Table of effective electron mass and effective hole mass for sheets that contain sulfur

Below are calculated values of the effective electron mass and effective hole mass for 7 sheets that contain sulfur. The method is PBE+D4, and the program is CP2K.

| crystal | electron mass (mₑ) | hole mass (mₑ) |
|---|---|---|
| Al4TeSe2S | 0.464 | 0.2 |
| Bi2S3 | 0.328 | 1.4 |
| In2S3 | 0.261 | 0.5 |
| InBi2SbS6 | 0.210 | 1.0 |
| Ga4TeSe2S | 0.204 | 0.2 |
| Sb2S3 | 0.203 | 2.8 |
| In4TeSe2S | 0.198 | 0.2 |

The effective electron mass ranges from 0.198 mₑ for In4TeSe2S to 0.464 mₑ for Al4TeSe2S. For these crystals, the effective hole mass and the effective electron mass appear unrelated.